Results for crystals that contain carbon: volume per atom, elastic constant C33 and bulk modulus

Listed below are 9 crystals that contain carbon together with their volume per atom, elastic constant C33 and bulk modulus, as calculated with PET-OMat-S using UPET 0.3.1.

| crystal | structure | volume per atom (Å³) | C33 (GPa) | bulk modulus (GPa) |
|---|---|---|---|---|
| FeBC | P6_3mc | 7.77 | 199 | 153.1 |
| Ti2Mo2CN3 | P3m1 | 10.05 | 658 | 284.8 |
| Ta3W2C5 | R-3m | 10.93 | 513 | 331.4 |
| Ti2V2CN | I-4m2 | 12.24 | 193 | 154.5 |
| Nb4C5 | I4/m | 12.27 | 555 | 234.6 |
| NbSiC2 | R3m | 12.47 | 381 | 184.5 |
| WMoSiC | P3m1 | 12.62 | 462 | 258.7 |
| HfTaC2 | P-6m2 | 13.90 | 546 | 218.3 |
| CaCN2 | R-3m | 14.91 | 191 | 66.9 |

Crystals with a higher elastic constant C33 tend to have a higher bulk modulus as well. One counterexample is Nb4C5, whose elastic constant C33 of 555 GPa is higher than that of Ta3W2C5 (513 GPa). Its bulk modulus of 234.6 GPa is nevertheless lower than the 331.4 GPa found for Ta3W2C5. Among these crystals, Ta3W2C5 has the highest bulk modulus, at 331.4 GPa, and CaCN2 the lowest, at 66.9 GPa.